## Minimum optical phonon frequency, volume per atom and formation energy for crystals that contain oxygen

Below are the minimum optical phonon frequency, volume per atom and formation energy of 11 crystals that contain oxygen. These were computed, not measured. We used SevenNet-0 as run in SevenNet. No calculation was needed for the mean atomic mass. The formula fixed it.

```
crystal,structure,min. optical phonon at Γ (cm⁻¹),mean atomic mass (u),volume per atom (Å³),formation energy (eV/atom)
Mg5CuO6,Cm,103.5,23,11.376,-2.2908
ZrHfO4,Cmmm,96.1,56,13.030,-3.4518
GeSnCO,R3m,94.0,55,15.500,0.0112
SiCO4,P2,89.6,17,9.923,-1.8255
Ca2TeO5,C2/c,75.4,36,13.269,-2.1780
Rb3CuO2,R-3c,39.6,59,24.445,-1.0077
CaZr2PbO6,P4mm,-46.1,53,15.014,-2.8089
ZrSnPb2O6,I4/m,-84.0,72,14.294,-1.9598
KScTi2O6,Amm2,-95.0,28,12.247,-2.9298
CaZr2PbO6,Pmm2,-109.7,53,14.947,-2.8080
La2ScAl3O9,Cmmm,-230.9,37,10.631,-3.1889
```

A higher mean atomic mass generally went with a larger volume per atom. This was a tendency, not a strict rule. An exception appeared with ZrSnPb2O6. Its mean atomic mass of 72 u exceeded the 55 u of GeSnCO. Its volume per atom of 14.294 Å³ was nonetheless smaller than that of GeSnCO, which was 15.500 Å³. The volume per atom was largest for Rb3CuO2 (24.445 Å³) and smallest for SiCO4 (9.923 Å³). In the table, a negative frequency stood for an imaginary one. An imaginary frequency meant that the structure was not stable in this form.